Elastic constant C44 and transverse speed of sound of crystals of three elements

The table lists the elastic constant C44 and transverse speed of sound of 11 crystals of three elements. All values were calculated with MACE-MPA-0 in MACE 0.3.16.

| crystal | C44 (GPa) | transverse speed of sound (km/s) |
|---|---|---|
| HfWN2 (P-3m1) | 120.94 | 2.7 |
| ZrCrN2 (R-3m) | 117.41 | 3.9 |
| CdGeN2 (I-42d) | 95.35 | 3.1 |
| Y3AlN4 (R-3m) | 94.63 | 3.9 |
| Zr3Ta2Si3 (P6_3/mcm) | 63.47 | 3.2 |
| MgZn2O3 (P6_3mc) | 38.78 | 3.0 |
| Sr3ZnO (Pm-3m) | 28.07 | 2.4 |
| AlAgO2 (I-42d) | 25.67 | 2.1 |
| Ta3SnSe6 (P6_3/mcm) | 23.90 | 2.0 |
| Hg2SeS (R-3m) | 17.77 | 1.4 |
| Hg5Se2S3 (R3m) | 11.52 | 1.4 |

On the whole, the elastic constant C44 and the transverse speed of sound rise together, though not in every case. HfWN2 and Y3AlN4 run the other way. The elastic constant C44 of HfWN2, at 120.94 GPa, is higher than the 94.63 GPa of Y3AlN4, yet the transverse speed of sound of HfWN2 is lower, at 2.7 km/s against 3.9 km/s.